**Point defects in crystals that contain iodine, calculated gap between filled and empty levels and maximum atomic spin moment**

For 6 point defects in crystals that contain iodine, the gap between filled and empty levels and maximum atomic spin moment were calculated with mBJ in VASP. The values are given below. The calculations used structures previously relaxed with r2SCAN.

| crystal | crystal structure | defect | gap between filled and empty levels (eV) | max. spin moment of an atom (μB) |
|---|---|---|---|---|
| Ca2AsI | P3m1 | 25% Sn | 0.00 | 0.45 |
| KNa3I4 | Pm-3m | Te-doped, cell of 32 atoms | 0.00 | 0.47 |
| LiIO3 | P6_3 | I vacancy, cell of 29 atoms | 0.00 | 0.13 |
| Mg2AlIN2 | I-4m2 | I vacancy, cell of 29 atoms | 1.30 | 0.01 |
| BaIF | P4/nmm | S-doped, cell of 24 atoms | 1.46 | 0.54 |
| NaAlI4 | Pnma | I vacancy (site 1 of 3), cell of 23 atoms | 2.79 | 0.19 |

In this set, the gap between filled and empty levels and the maximum atomic spin moment appear unrelated. S-doped BaIF has the largest maximum atomic spin moment (0.54 μB) and the I vacancy in Mg2AlIN2 the smallest maximum atomic spin moment (0.01 μB).